We calculated the volumes per atom of 14 crystals of space group P3m1 with PBE in the unnamed plane-wave code and list the results below. The column of mean atomic mass is fixed by the composition and does not depend on the calculations.

```
crystal   volume per atom (Å³)  mean atomic mass (u)
WSi4                     16.98                  59.2
Zn4SO3                   14.09                  42.7
GaAs3                    22.94                  73.6
ScGa2N3                  12.72                  37.7
MgGe3N                   18.81                  51.2
FeCo4                    10.90                  58.3
Al3B2Sb                  14.72                  37.4
TiAl5                    16.60                  30.5
Zn5BiO                   17.32                  78.8
ZnBe3Se4                 18.87                  51.0
KBr                      44.52                  59.5
Si4C3                    11.45                  21.2
WCl                      21.69                 109.6
SiC5                      7.30                  14.7
```

Among these crystals, the volume per atom is largest for KBr (44.52 Å³) and smallest for SiC5 (7.30 Å³). Crystals with a larger volume per atom tend to have a higher mean atomic mass as well. The trend does not hold for TiAl5 relative to FeCo4. The volume per atom is larger for TiAl5 (16.60 Å³) than for FeCo4 (10.90 Å³), while the mean atomic mass is lower for TiAl5 (30.5 u) than for FeCo4 (58.3 u).